14 crystals of four elements listed. Their formation energy and mean nearest-neighbour distance were calculated with PBE, run in the unnamed plane-wave code.

```
crystal,structure,formation energy (eV/atom),mean nearest-neighbour distance (Å)
ZrHfTi2W8,P3m1,-0.0334,2.79
InNiCuAg,P4/mmm,0.0386,2.72
Ti2GaCuSe6,P4/mmm,-0.2405,2.67
AlInSbP,P3m1,-0.1537,2.58
Ti2IrMoSi4,Pm,-0.5104,2.48
Al2In2AsP3,Pmm2,-0.4008,2.46
AlGaIn2P4,Amm2,-0.3684,2.44
Al2SbAs2P,Cm,-0.1748,2.44
Cu2ZnSnS4,I-4,-0.4675,2.34
SrPbBi4O8,Amm2,-1.3303,2.34
LiZr2BiO6,P4/mmm,-2.4151,2.22
ZnPt3SO5,Pm,-0.6067,2.04
ZnCuPb2O4,P4/mmm,-0.8389,2.04
TaNbAl2O8,Cm,-2.6567,1.84
```

ZrHfTi2W8 has the largest mean nearest-neighbour distance in the table, 2.79 Å. TaNbAl2O8 has the smallest, 1.84 Å. Sorting by formation energy roughly sorts by mean nearest-neighbour distance too. A higher formation energy mostly goes with a larger mean nearest-neighbour distance. AlGaIn2P4 is an exception with respect to Ti2IrMoSi4. Its formation energy is higher (-0.3684 eV/atom against -0.5104 eV/atom), but its mean nearest-neighbour distance is smaller (2.44 Å against 2.48 Å).

Whether each of these crystals can be made is open. These calculations don't answer it, and some crystals exist only on paper.